Calculated formation energy and band gap of crystals of space group Cm

What follows is a table of formation energy and band gap for 10 crystals of space group Cm, computed with Quantum ESPRESSO 7.5 at the PBEsol level.

```
crystal        formation energy (eV/atom)  band gap (eV)
ZrTa3Nb2N3                        -1.1557           0.00
Ga3In3As4P2                       -0.2373           0.00
TaNb4N5                           -1.3696           0.00
Al3Ga3PN5                         -0.7819           0.00
AlGa3In2As5P                      -0.2788           0.35
Zr2HfSi2GeN8                      -1.0294           0.48
Cd5PbTeSe3S2                      -0.4708           0.64
Al3GaIn2As3P3                     -0.3655           1.25
AlInB4N6                          -0.7579           2.96
Al7GaN8                           -1.3845           3.75
```

For the 5 crystals that contain aluminium, the mean band gap comes to 1.66 eV, against 0.22 eV for the other entries. The formation energies do not follow the band gaps in any clear way across this set.